Calculated layer spacing and work function of sheets that contain sulfur

Listed below are 6 sheets that contain sulfur together with their layer spacing and work function. These values were obtained from calculations with vdW-DF-cx performed in SIESTA.

<table>
<tr><th>crystal</th><th>form</th><th>layer spacing (Å)</th><th>work function (eV)</th></tr>
<tr><td>CoSBr</td><td>2 layers</td><td>7.86</td><td>5.51</td></tr>
<tr><td>Nb2PdS6</td><td>2 layers</td><td>5.76</td><td>5.70</td></tr>
<tr><td>VWMoS6</td><td>2 layers</td><td>5.91</td><td>5.84</td></tr>
<tr><td>TiSnS4</td><td>2 layers</td><td>5.70</td><td>6.29</td></tr>
<tr><td>SnTeS</td><td>4 layers</td><td>6.23</td><td>5.57</td></tr>
<tr><td>VSnS4</td><td>2 layers</td><td>5.52</td><td>5.89</td></tr>
</table>

Among these crystals, CoSBr had the smallest work function (5.51 eV) and TiSnS4 the largest (6.29 eV). On the whole, the work function decreased as the layer spacing increased, so that crystals with a larger layer spacing mostly had a smaller work function. An exception to this tendency was VWMoS6: its layer spacing was larger than that of Nb2PdS6 (5.91 Å against 5.76 Å), yet its work function was larger (5.84 eV against 5.70 eV).